Crystals that contain aluminium and their volume per atom, density and net spin moment per atom

Listed here are 10 crystals that contain aluminium with their volume per atom, density and net spin moment per atom. The values come from calculations with PBE, run in VASP. Unlike the other columns, the mean atomic mass requires no calculation beyond the formula.

```
crystal               mean atomic mass (u)  volume per atom (Å³)  density (g/cm³)  net moment per atom (μB)
AlCo2Ir (P4/mmm)                        84                  12.3            11.40                      0.66
MnAl2Ag (P4/mmm)                        54                  14.8             6.06                      0.51
YTiAl2O6 (I-42m)                        29                   9.8             4.85                      0.10
AlNi3 (Cu3Au type)                      51                  11.3             7.44                      0.18
Ti3AlO6 (R3)                            27                  10.2             4.35                      0.14
AlNi2Cu3 (Pm)                           56                  12.0             7.70                      0.09
MnZnAl9Mo (P-6m2)                       38                  16.1             3.96                      0.11
Gd2Al4Ga4Co (P4/mmm)                    69                  18.4             6.25                      1.25
AlFe2O4 (spinel)                        29                  10.4             4.63                      1.29
Ti2AlCo (R3m)                           45                  15.1             5.00                      0.06
```

The density and the mean atomic mass mostly rise together in this table. Against the trend, YTiAl2O6 combines a higher density than MnZnAl9Mo (4.85 g/cm³ versus 3.96 g/cm³) with a lower mean atomic mass (29 u versus 38 u). Density is mean atomic mass over volume per atom. The atoms of MnZnAl9Mo are heavier than those of YTiAl2O6, but each takes up 16.1 Å³ rather than 9.8 Å³, so MnZnAl9Mo ends up less dense. The density ranges from 3.96 g/cm³ for MnZnAl9Mo to 11.40 g/cm³ for AlCo2Ir. The 3 crystals that contain oxygen have a mean density of 4.61 g/cm³. The others average 6.83 g/cm³.